# Results for crystals that contain barium: formation energy, mean nearest-neighbour distance and density

Below are formation energy, mean nearest-neighbour distance and density of 8 crystals that contain barium, all computed with PBEsol using Quantum ESPRESSO 7.5.

| crystal | structure | formation energy (eV/atom) | mean nearest-neighbour distance (Å) | density (g/cm³) |
|---|---|---|---|---|
| BaCa2As2 | Cmc2_1 | −1.1546 | 2.9960 | 4.046 |
| Ba3BiN | Pm-3m | −0.8197 | 2.9744 | 6.359 |
| Ba2TiSnO6 | P4/mmm | −2.7628 | 2.1627 | 6.688 |
| Ba2ScHfO6 | Fm-3m | −3.1698 | 2.2409 | 6.891 |
| Ba2ZrHfO6 | P4/mmm | −3.4375 | 2.2563 | 7.315 |
| BaBiO3 | R-3 | −1.8604 | 2.2674 | 7.948 |
| BaHf3O6 | P4/mmm | −2.7804 | 2.1748 | 9.453 |
| BaAu5 | P6/mmm | −0.4235 | 2.8857 | 14.518 |

Broadly, a crystal with a higher formation energy also has a larger mean nearest-neighbour distance. Compared with Ba2ZrHfO6, Ba2TiSnO6 has a higher formation energy (−2.7628 eV/atom, −3.4375 eV/atom) and still a smaller mean nearest-neighbour distance (2.1627 Å, 2.2563 Å).